## Surface energy and net spin moment per atom across a set of films with (001) faces

For 9 films with (001) faces we list here the surface energy and net spin moment per atom, which were obtained from calculations with PBEsol, carried out in Quantum ESPRESSO.

```
crystal       crystal structure    film  surface energy (J/m²)  net moment per atom (μB)
Co(001)                     fcc  14.0 Å                  2.984                     1.687
Ni(001)                     fcc   8.7 Å                  2.674                     0.696
Co2Rh(001)                 Immm  11.5 Å                  2.659                     1.423
CoRuSi2(001)               P2_1   9.1 Å                  2.110                     0.000
CoCu5(001)                 P2/m   6.2 Å                  1.727                     0.236
NiAu(001)                  C2/m  12.9 Å                  1.580                     0.227
NiWO4(001)                 P2/c   7.4 Å                  1.401                     0.333
CrF2(001)                P2_1/c   9.4 Å                  0.887                     1.333
K2MnF4(001)              I4/mmm  19.7 Å                  0.230                     0.714
```

If one sets the net spin moment per atom against the surface energy, no consistent pattern emerges for these crystals.